Below are 15 crystals that contain titanium with their density, Debye temperature and Poisson's ratio, each calculated in UPET using PET-OMat-S.

| crystal | structure | density (g/cm³) | elastic Debye temperature (K) | Poisson's ratio |
|---|---|---|---|---|
| TiTaAlRu | Pmmm | 9.496 | 342.11 | 0.3363 |
| Hf4TiNbN6 | P3m1 | 11.556 | 509.22 | 0.2748 |
| TiTa3O8 | P2/m | 8.485 | 507.30 | 0.3000 |
| HfTiCuSb3 | Pmm2 | 8.691 | 271.99 | 0.2910 |
| TiVO4 | Pmc2_1 | 2.683 | 402.76 | 0.3248 |
| Ti2NiRu | P4/mmm | 7.514 | 389.83 | 0.3471 |
| Hf3Ti3Cr2N8 | Immm | 8.972 | 572.70 | 0.2807 |
| Ti3W5 | R32 | 13.479 | 289.27 | 0.3631 |
| Hf2Ti3C2N3 | R3m | 8.728 | 653.20 | 0.2277 |
| TiNbMn2O8 | Cmmm | 4.758 | 652.54 | 0.2853 |
| Ti2ZnPd | P4mm | 7.085 | 363.33 | 0.3150 |
| TiNbMo2 | C2/m | 8.392 | 297.16 | 0.3952 |
| TiMoSi | P3m1 | 5.902 | 296.81 | 0.4009 |
| Hf2TiNbO8 | Cmm2 | 7.145 | 530.73 | 0.3008 |
| BaTiAg2S4 | I222 | 4.449 | 205.10 | 0.3229 |

The table shows no consistent connection between density and Poisson's ratio. Of all entries, Ti3W5 has the highest density, 13.479 g/cm³, and TiVO4 the lowest, 2.683 g/cm³.